### Computed mean nearest-neighbour distance and density for crystals that contain arsenic

Calculated mean nearest-neighbour distance and density (method vdW-DF-cx, code SIESTA) are tabulated for 21 crystals that contain arsenic.

| crystal | structure | mean nearest-neighbour distance (Å) | density (g/cm³) |
|---|---|---|---|
| BiAsTe2 | P3m1 | 2.982 | 7.23 |
| GaIn2Sb2As | C2/m | 2.826 | 6.79 |
| LaAs | rock salt | 3.073 | 6.12 |
| In4BSb4As | R3m | 2.633 | 5.56 |
| Ga2In2Sb3As | Cm | 2.632 | 5.43 |
| Mg4CdHgAs4 | Pm | 2.727 | 5.36 |
| In4As3P | P-43m | 2.619 | 5.24 |
| In2CdSiAs4 | I-42m | 2.496 | 5.21 |
| GaInCdSiAs4 | I-4 | 2.472 | 5.13 |
| Zn2Sn2As3P | C2 | 2.471 | 5.11 |
| Ga2In2As3P | P3m1 | 2.512 | 5.06 |
| GaIn3AsP3 | Pm | 2.497 | 4.74 |
| Al2In4Sb2AsP3 | Cm | 2.542 | 4.66 |
| Ga4AsP3 | Amm2 | 2.395 | 4.31 |
| B4AsPN2 | P-42m | 1.763 | 3.99 |
| Mg3Sb2As4 | P-43m | 2.759 | 3.95 |
| BAs | Fmm2 | 1.968 | 3.78 |
| Mg3Sb2As2P2 | Cmm2 | 2.673 | 3.56 |
| LiAsF6 | R-3 | 1.833 | 3.38 |
| Al4AsPN2 | P-42m | 2.090 | 3.23 |
| Al6AsP5 | R3 | 2.394 | 2.54 |

A larger mean nearest-neighbour distance mostly goes with a higher density. Mg3Sb2As4 has a larger mean nearest-neighbour distance than In2CdSiAs4, 2.759 Å against 2.496 Å, but a lower density, 3.95 g/cm³ against 5.21 g/cm³. This runs against the trend. Likewise, Mg3Sb2As2P2 has a larger mean nearest-neighbour distance than GaInCdSiAs4 (2.673 Å vs. 2.472 Å) but the lower density of the two (3.56 g/cm³ vs. 5.13 g/cm³). The mean nearest-neighbour distance ranges from 1.763 Å for B4AsPN2 to 3.073 Å for LaAs.